# Values of density and mean nearest-neighbour distance for crystals of two elements

The 10 crystals of two elements below are listed with their density and mean nearest-neighbour distance, computed by CHGNet 0.3.0 in the chgnet package.

| crystal | structure | density (g/cm³) | mean nearest-neighbour distance (Å) |
|---|---|---|---|
| MnPt3 | Cu3Au type | 17.4 | 2.78 |
| CuPt | P4/mmm | 15.4 | 2.69 |
| Ni3Pd | P4/mmm | 9.8 | 2.52 |
| HfP | NiAs type | 9.6 | 2.64 |
| RhGe | Pnma | 9.4 | 2.49 |
| FeNi | Cccm | 8.5 | 2.51 |
| Fe7Ge4 | P-6m2 | 8.0 | 2.39 |
| SnO2 | Pbcn | 6.7 | 2.08 |
| MoO2 | P4_2/mnm | 5.8 | 2.03 |
| Si7Ge9 | Pm | 4.0 | 2.41 |

Extremes of density: maximum 17.4 g/cm³ (MnPt3), minimum 4.0 g/cm³ (Si7Ge9). Crystals with a larger mean nearest-neighbour distance tend to have a higher density. An exception is Si7Ge9: its mean nearest-neighbour distance is larger than that of SnO2 (2.41 Å against 2.08 Å), yet its density is lower (4.0 g/cm³ against 6.7 g/cm³).